## Formation energy, density and volume per atom, calculated for crystals that contain barium

For each of 8 crystals that contain barium, the table gives the formation energy, density and volume per atom as calculated with MACE-MPA-0 in MACE.

| crystal | structure | formation energy (eV/atom) | density (g/cm³) | volume per atom (Å³) |
|---|---|---|---|---|
| BaEuTi2O6 | P4/mmm | -3.26 | 6.300 | 12.679 |
| Ba3SrNb2O9 | P-3m1 | -2.98 | 5.590 | 16.424 |
| Ba2AlOsO6 | Fm-3m | -2.38 | 7.637 | 12.781 |
| BaHfGa2O6 | P4/mmm | -2.32 | 7.805 | 11.728 |
| Ba3Ru2O7 | I4/mmm | -2.03 | 6.742 | 14.903 |
| KBa2BrO6 | Fm-3m | -1.43 | 5.261 | 15.455 |
| BaZr2PbS6 | P4/mmm | -1.32 | 4.714 | 25.341 |
| BaMg2Sb2 | P-3m1 | -0.77 | 4.362 | 32.695 |

The largest volume per atom belongs to BaMg2Sb2 and the smallest volume per atom to BaHfGa2O6. The volume per atom and the density broadly run in opposite directions: crystals with a larger volume per atom generally have a lower density. Compare Ba3SrNb2O9 with KBa2BrO6: the volume per atom is 16.424 Å³ against 15.455 Å³, so larger for Ba3SrNb2O9, while the density of Ba3SrNb2O9 is higher, 5.590 g/cm³ against 5.261 g/cm³. Ba3SrNb2O9 ends up denser than KBa2BrO6 even with its larger volume per atom. The reason is its heavier atoms, 55.29 u against 48.97 u on average, since density is mean atomic mass over volume per atom.

Some of these crystals exist only on paper, and calculations like these do not show which of them can be made.